For this numerical experiment the lattice parameter b and formation energy of 9 crystals of space group Aem2 that contain selenium were calculated with PET-OMAD-S, using UPET, and the results are collected in the following table.

| crystal | b (Å) | formation energy (eV/atom) |
|---|---|---|
| Mg4Te2SeS | 8.6537 | −1.0561 |
| ZnAu2SnSe4 | 8.4359 | −0.1604 |
| Li2HgSiSe4 | 8.3778 | −0.7097 |
| CdCu2SnTeSe3 | 8.3408 | −0.2856 |
| CdCu2SnSe4 | 8.2240 | −0.2813 |
| ZnCd2HgSe2S2 | 8.1980 | −0.5180 |
| Ga2CuAgSe4 | 7.9994 | −0.3912 |
| Hg2GeSe4 | 7.9563 | −0.1890 |
| ZnAl2Se4 | 7.7935 | −0.7800 |

Of all the crystals listed, Mg4Te2SeS shows the largest lattice parameter b (8.6537 Å) and ZnAl2Se4 the smallest (7.7935 Å). Comparing the lattice parameter b with the formation energy, we find no consistent pattern in these data.